Computed distance to the site's neighbours and density of states near the Fermi level across point defects in crystals that contain hafnium

We calculated the distance to the site's neighbours and density of states near the Fermi level for 18 point defects in crystals that contain hafnium using SCAN in VASP 6.6.1, and the results are gathered in the table.

| crystal | crystal structure | defect | mean distance to neighbours (Å) | DOS within 0.4 eV of the Fermi level (states/eV per atom) |
|---|---|---|---|---|
| HfC | rock salt | Sc-doped, cell of 32 atoms | 2.332 | 0.136 |
| Hf4C3N | R-3m | 25% Zr | 2.348 | 0.138 |
| Hf2TiC2N | I4mm | Mo-doped, cell of 30 atoms | 2.276 | 0.196 |
| Hf4NbC5 | I4/mmm | 10% O | 2.327 | 0.206 |
| HfN | rock salt | 12.5% S | 2.468 | 0.238 |
| Zr3HfN4 | P-3m1 | 16.7% Ti | 2.209 | 0.264 |
| HfTi3Si8 | Amm2 | 12.5% In | 2.892 | 0.272 |
| HfTiSi4 | Amm2 | 25% Ga | 2.671 | 0.277 |
| Zr4Hf3C2N5 | I4mm | 20% O | 2.315 | 0.283 |
| Zr3HfC2N2 | Cm | 25% S | 2.490 | 0.283 |
| HfNbCN | R3m | Mo-doped, cell of 28 atoms | 2.261 | 0.310 |
| HfNbWC3 | P3m1 | 16.7% N | 2.286 | 0.313 |
| Hf2Ti2CN3 | R3m | 25% Zr | 2.255 | 0.329 |
| HfTiN2 | P4/mmm | 25% C | 2.198 | 0.337 |
| Hf2Ti3C2N3 | I4/mmm | 25% P | 2.328 | 0.366 |
| HfTi2CN2 | P3m1 | 25% V | 2.128 | 0.375 |
| ZrHf2TiSi8 | C222 | 12.5% Al | 2.779 | 0.396 |
| HfFe2 | cubic Laves | 25% Mn | 2.483 | 0.596 |

There is no clear trend linking the density of states near the Fermi level to the distance to the site's neighbours in this set.